The table lists densities of states near the Fermi level for 10 crystals that contain tantalum, calculated with WC in GPAW. Structures were relaxed beforehand with r2SCAN. The mean atomic mass is derived from the formula alone.

| crystal | structure | mean atomic mass (u) | DOS within 0.2 eV of the Fermi level (states/eV per atom) |
|---|---|---|---|
| Ta4Ru2N3 | C2/m | 107.6 | 0.60 |
| Ta4WN5 | P-6m2 | 97.8 | 0.25 |
| Ta2WCN2 | Pm | 97.6 | 0.15 |
| TaNb2WC2 | P3m1 | 95.8 | 0.36 |
| TaNb2MoC2 | P3m1 | 81.1 | 0.37 |
| ZrTaAlC | P-6m2 | 77.8 | 0.38 |
| TaNb2B2 | P4/mbm | 77.7 | 0.27 |
| Ta2WB6 | R-3m | 67.8 | 0.36 |
| TiTaWSi6 | P2 | 64.6 | 0.34 |
| Ti3TaAl2C2 | P3m1 | 50.3 | 0.37 |

Of all entries, Ta4Ru2N3 has the highest density of states near the Fermi level (0.60 states/eV per atom) and Ta2WCN2 the lowest (0.15 states/eV per atom). Mean atomic mass and density of states near the Fermi level are not clearly related in these data. Ta2WCN2 and TaNb2WC2 have nearly the same mean atomic mass (97.6 u and 95.8 u) but clearly different densities of states near the Fermi level (0.15 states/eV per atom and 0.36 states/eV per atom). Averaged over the 5 crystals that contain tungsten, the density of states near the Fermi level is 0.29 states/eV per atom. Over the remaining crystals it is 0.40 states/eV per atom.